# Mean nearest-neighbour distance and density of crystals that contain fluorine

This table covers 12 crystals that contain fluorine. The columns give mean nearest-neighbour distance and density, calculated with PET-OMat-S using UPET. The mean atomic mass comes directly from the formula, not from the calculations.

```
crystal            mean nearest-neighbour distance (Å)  mean atomic mass (u)  density (g/cm³)
AlF3 (ReO3 type)                                1.8194                    21              2.9
LiFeF4 (Cmmm)                                   1.9587                    23              3.4
InH2F (P4/mmm)                                  1.9625                    34              3.6
Sb3O7F (Cmmm)                                   1.9833                    45              6.0
BaTiF6 (R-3m)                                   2.0114                    37              4.1
MnWF6 (R-3)                                     2.0353                    44              4.4
Mg2SnF6 (P-62m)                                 2.0831                    31              3.7
Rb2TiF6 (P-3m1)                                 2.1517                    37              3.6
Cs2NaCoF6 (Fm-3m)                               2.2056                    46              4.5
K2MnF4 (I4/mmm)                                 2.2658                    30              2.9
Cs3CuF5 (P4/mbm)                                2.4047                    62              4.3
Cs2RbBiF6 (Fm-3m)                               2.5716                    67              4.5
```

Of all entries, Cs2RbBiF6 has the largest mean nearest-neighbour distance (2.5716 Å). AlF3 has the smallest (1.8194 Å). Where the mean atomic mass is higher, the mean nearest-neighbour distance is usually larger too. One exception involves Sb3O7F and K2MnF4. Of the two, Sb3O7F has the higher mean atomic mass, 45 u to 30 u. Its mean nearest-neighbour distance, at 1.9833 Å, is smaller than the 2.2658 Å of K2MnF4.